Calculated data: densities of 9 crystals that contain hafnium. Method: MACE-MPA-0. Program: MACE. Mean atomic mass does not depend on the calculations. The formula fixes it.

```
crystal,mean atomic mass (u),density (g/cm³)
HfTi3O8 (Pmmm),37.5,5.56
SrCaHfSnO6 (Pmmm),52.1,6.27
ZrHfZn2 (P4mm),100.1,8.96
BaHfAl2O6 (I-42m),46.6,6.96
Zr2Hf2CN3 (R-3m),74.2,10.14
Hf3SnO8 (P4/mmm),65.2,9.88
HfSiGe2O8 (Pmmm),40.0,6.58
Zr3HfS8 (P1),59.1,4.82
HfW2CN2 (P-3m1),97.7,14.90
```

HfW2CN2 has the highest density in the table, 14.90 g/cm³. Zr3HfS8 has the lowest density, 4.82 g/cm³. A higher density mostly goes with a higher mean atomic mass in this table. Compare HfSiGe2O8 with Zr3HfS8. HfSiGe2O8 has the higher density (6.58 g/cm³ against 4.82 g/cm³), but its mean atomic mass is lower (40.0 u against 59.1 u). Zr3HfS8 is less dense than HfSiGe2O8 although its atoms are heavier. The reason is that they take up more room: 20.350 Å³ per atom against 10.087 Å³. A further case runs against the trend. Zr2Hf2CN3 has a higher density than ZrHfZn2 (10.14 g/cm³ and 8.96 g/cm³). Even so, the mean atomic mass of Zr2Hf2CN3 is lower than that of ZrHfZn2 (74.2 u and 100.1 u). The volume per atom of ZrHfZn2 is 18.565 Å³, against 12.143 Å³ for Zr2Hf2CN3. This is why ZrHfZn2 is the less dense of the two, despite its heavier atoms.